16 crystals that contain oxygen, formation energy, density, minimum direct gap and volume per atom. All values calculated with r2SCAN in the unnamed plane-wave code. These calculations do not show whether all of these crystals can be made. Some exist only on paper.

```
crystal     structure  formation energy (eV/atom)  density (g/cm³)  minimum direct gap (eV)  volume per atom (Å³)
ZnCd3O4          C2/m                       −1.29            7.951                    0.288                12.182
Ba2CaZr3O9      P-3m1                       −3.53            5.572                    3.998                14.551
MgZrO3            R-3                       −3.37            4.680                    5.127                11.605
LaYAl2O6        P-3m1                       −3.41            4.969                    4.395                12.625
Li2TaAsO6          R3                       −2.28            6.398                    3.939                 9.493
SrSnO3           Cmcm                       −2.42            6.381                    3.145                13.237
Ti2Sn3O10    P4_2/mnm                       −2.43            5.931                    2.265                11.421
Sr2MgTeO6       Fm-3m                       −2.55            5.653                    3.437                12.429
ScInSi2O7          C2                       −2.98            4.209                    4.313                11.761
ScAlO3           C2/c                       −3.48            4.229                    4.523                 9.417
BaZrAl2O6      P4/mmm                       −3.16            6.001                    2.543                10.474
YNbO4            Cmmm                       −3.29            5.133                    2.914                13.252
Zr2TiO6          Immm                       −3.44            5.788                    2.195                10.402
Sr2NbInO6      P4/mmm                       −2.80            5.782                    2.199                13.756
SiO2               P1                       −2.97            1.954                    6.528                17.019
WO3         ReO3 type                       −2.27            7.036                    2.026                13.679
```

The highest formation energy belongs to ZnCd3O4, at −1.29 eV/atom. The lowest belongs to Ba2CaZr3O9, at −3.53 eV/atom. Formation energy and density tend to rise together: where formation energy is higher, density is mostly higher. The tendency does not hold for SiO2 and Ba2CaZr3O9. Although the formation energy of SiO2 (−2.97 eV/atom) is higher than that of Ba2CaZr3O9 (−3.53 eV/atom), its density (1.954 g/cm³) is lower than that of Ba2CaZr3O9 (5.572 g/cm³). The mean formation energy is −3.38 eV/atom among the 4 crystals that contain zirconium and −2.68 eV/atom among the others.